# Overview of crystals with the spinel structure with calculated lattice parameter a and density

This table gives calculated values, not measured ones: the lattice parameter a and density of 9 crystals with the spinel structure, obtained with MACE-MPA-0 in MACE. The formula alone fixes the mean atomic mass, so this column is not a calculated result.

```
crystal    a (Å)  mean atomic mass (u)  density (g/cm³)
Y2MgSe4   11.725                  74.0             4.27
Cr2NiSe4  10.275                  68.4             5.86
V2HgS4    10.415                  61.5             5.07
MnRh2O4    8.735                  46.4             6.47
MnCr2S4   10.261                  41.0             3.53
MnGa2O4    8.593                  36.9             5.41
MnCr2O4    8.602                  31.8             4.65
AlCo2O4    8.280                  29.8             4.89
MgCr2O4    8.471                  27.5             4.20
```

- AlCo2O4 marks the lower end of the lattice parameter a values with 8.280 Å, and Y2MgSe4 the upper end with 11.725 Å.
- Ranking the crystals by mean atomic mass and by lattice parameter a gives broadly similar orders, with a higher mean atomic mass usually meaning a larger lattice parameter a.
- Cr2NiSe4 departs from this tendency: its mean atomic mass is higher than that of V2HgS4 (68.4 u against 61.5 u), yet its lattice parameter a is smaller (10.275 Å against 10.415 Å).
- Averaged over the 5 crystals that contain oxygen, the lattice parameter a is 8.536 Å, compared with 10.669 Å for the rest.